# Calculated mean nearest-neighbour distance, Debye temperature and Poisson's ratio of crystals of space group P-62m

The table that follows reports the mean nearest-neighbour distance, Debye temperature and Poisson's ratio of 14 crystals of space group P-62m, each calculated with PET-OMAD-S in UPET.

| crystal | mean nearest-neighbour distance (Å) | elastic Debye temperature (K) | Poisson's ratio |
|---|---|---|---|
| Na2Nb3TeS6 | 2.5225 | 261 | 0.368 |
| Na5Mg | 3.5232 | 193 | 0.326 |
| Mg6SeS5 | 2.5847 | 469 | 0.265 |
| Zn3Cu2Au7 | 2.7179 | 176 | 0.414 |
| SrAs | 2.8447 | 239 | 0.266 |
| Mg6Te3Se2S | 2.7621 | 281 | 0.306 |
| Mg6Se5S | 2.6717 | 360 | 0.271 |
| NaMg5 | 3.1939 | 356 | 0.264 |
| SrP | 2.6659 | 303 | 0.251 |
| Ti3Ta3Si2B | 2.5162 | 429 | 0.266 |
| TaV5N6 | 2.0361 | 774 | 0.246 |
| Mg5Cd | 3.0972 | 304 | 0.285 |
| TaMoSi | 2.5467 | 430 | 0.278 |
| NaLi5 | 3.1433 | 275 | 0.355 |

Crystals with a higher Debye temperature tend to have a lower Poisson's ratio. An exception is TaMoSi: its Debye temperature is higher than that of SrP (430 K against 303 K), yet its Poisson's ratio is higher (0.278 against 0.251). Of the entries, 3 crystals contain tantalum, and their mean Debye temperature is 544 K, whereas the remaining crystals average 292 K.